For 8 crystals that contain oxygen, the band gap, formation energy, mean nearest-neighbour distance and effective hole mass given below were computed with GPAW at the PBEsol level.

\begin{tabular}{lrrrrr}
\hline
crystal & structure & band gap (eV) & formation energy (eV/atom) & mean nearest-neighbour distance (Å) & hole mass (mₑ) \\
\hline
MgSc2O4 & spinel & 3.871 & -3.354 & 2.049 & 1.14 \\
Pb2Sb3AsO12 & P312 & 1.905 & -1.423 & 2.009 & 0.67 \\
MgZn5O6 & R3 & 1.099 & -1.664 & 1.969 & 0.58 \\
SiGeAs2O & P2\_1 & 0.615 & -0.521 & 1.988 & 0.47 \\
Ca3TiO5 & I4/mcm & 2.931 & -2.995 & 2.062 & 1.27 \\
KYHf2O6 & Amm2 & 4.013 & -3.239 & 2.134 & 1.62 \\
TiSi3O8 & Immm & 1.761 & -2.751 & 1.794 & 1.44 \\
Ge3CO8 & Cmmm & 0.742 & -1.055 & 1.756 & 1.48 \\
\hline
\end{tabular}

The band gap ranges from 0.615 eV for SiGeAs2O to 4.013 eV for KYHf2O6. In general, the band gap is smaller where the formation energy is higher, although the relation is not strict. One departure from the trend concerns Pb2Sb3AsO12 and MgZn5O6: the formation energy of Pb2Sb3AsO12 is higher (−1.423 eV/atom versus −1.664 eV/atom), yet its band gap (1.905 eV) is larger than that of MgZn5O6 (1.099 eV).

It is well established that PBEsol tends to underestimate band gaps relative to measurement. Whether all of these crystals can actually be made is not determined by calculations of this type, and some exist only in theory.